Calculated substitution energy, change in volume per atom and maximum gap near the Fermi level of point defects in crystals that contain oxygen

Below are 6 point defects in crystals that contain oxygen with their substitution energy, change in volume per atom and maximum gap near the Fermi level. The values come from calculations with PBEsol, run in the unnamed plane-wave code.

| crystal | crystal structure | defect | substitution energy (eV) | change in volume (%) | max. gap near the Fermi level (eV) |
|---|---|---|---|---|---|
| BeO | P4_2/mnm | H-doped, cell of 64 atoms | 8.858 | 0.6 | 5.264 |
| ZrO2 | P4_2/nmc | Mn-doped, cell of 24 atoms | 6.416 | −1.1 | 1.676 |
| MgSiO3 | Pnma | S-doped, cell of 40 atoms | 6.146 | 4.4 | 4.140 |
| LaAlO3 | Imma | Ge-doped, cell of 40 atoms | 6.037 | 0.5 | 3.663 |
| ScGaCu2O4 | P-3m1 | Hg-doped, cell of 32 atoms | 4.532 | 4.3 | 0.868 |
| TiNiO3 | R-3 | F-doped, cell of 40 atoms | −0.284 | 0.8 | 0.664 |

Crystals with a larger maximum gap near the Fermi level mostly have a higher substitution energy. Compare S-doped MgSiO3 and Mn-doped ZrO2. S-doped MgSiO3 has a larger maximum gap near the Fermi level, 4.140 eV against 1.676 eV. Yet its substitution energy is lower, 6.146 eV against 6.416 eV. The largest value of the maximum gap near the Fermi level is 5.264 eV, for H-doped BeO. The smallest is 0.664 eV, for F-doped TiNiO3.

Defect energies here are for neutral defects. Atoms come from or go to the pure elements.